Table of density, density of states at the Fermi level and mean nearest-neighbour distance for 12 crystals of space group C2/m. The calculations were done in VASP 6.6.1 with PBE.

| crystal | density (g/cm³) | DOS at the Fermi level (states/eV per atom) | mean nearest-neighbour distance (Å) |
|---|---|---|---|
| Fe4Ni | 8.09 | 0.87 | 2.45 |
| Mn3CoTe4 | 7.07 | 0.51 | 2.75 |
| AuSbSe2 | 8.29 | 0.25 | 2.78 |
| Fe3Co2 | 8.26 | 0.74 | 2.45 |
| GeSn | 6.67 | 0.51 | 2.78 |
| Si2C | 2.82 | 0.20 | 1.82 |
| Al4Ni3 | 4.66 | 0.52 | 2.42 |
| Mn2Fe3 | 8.24 | 1.44 | 2.41 |
| ZrTiH4 | 4.80 | 0.30 | 1.95 |
| CuSbS2 | 5.36 | 0.13 | 2.56 |
| ZrHfH4 | 8.47 | 0.18 | 2.05 |
| Si2Pb | 5.49 | 0.07 | 2.47 |

There is no obvious pattern linking density of states at the Fermi level to density among these crystals. The density of Fe4Ni (8.09 g/cm³) is almost that of Mn2Fe3 (8.24 g/cm³), while the density of states at the Fermi level is 0.87 states/eV per atom for Fe4Ni and 1.44 states/eV per atom for Mn2Fe3.